The table holds calculated density and mean nearest-neighbour distance for 8 crystals of three elements. The method was HSE12, and the program was the unnamed code. The mean atomic mass does not come from the calculations. It is found from the formula alone.

```
crystal           mean atomic mass (u)  density (g/cm³)  mean nearest-neighbour distance (Å)
Fe2PtSn (F-43m)                  106.4             11.6                                 2.70
TiNbAl4 (Amm2)                    41.5              4.4                                 2.70
InNi2Cu (I4/mmm)                  73.9              9.5                                 2.59
Fe2PtSi (F-43m)                   83.7             10.8                                 2.56
Al2CoPd6 (Cm)                     83.5              9.6                                 2.54
GaNi5P (P4/mmm)                   56.3              8.4                                 2.29
Ta2VN3 (R32)                      75.8             12.7                                 2.15
Mg2TaO3 (P-3m1)                   46.3              8.0                                 2.09
```

There is a trend. A higher mean atomic mass tends to go with a higher density. The trend fails for Fe2PtSi and Ta2VN3. Their mean atomic mass values are 83.7 u and 75.8 u. Their density values are 10.8 g/cm³ and 12.7 g/cm³. The density of Fe2PtSi is lower, although its mean atomic mass is higher. Why is Fe2PtSi less dense than Ta2VN3, although its atoms are heavier? Its atoms take up more room: 12.9 Å³ per atom against 9.9 Å³. Density is the mean atomic mass divided by the volume per atom, so this explains the result.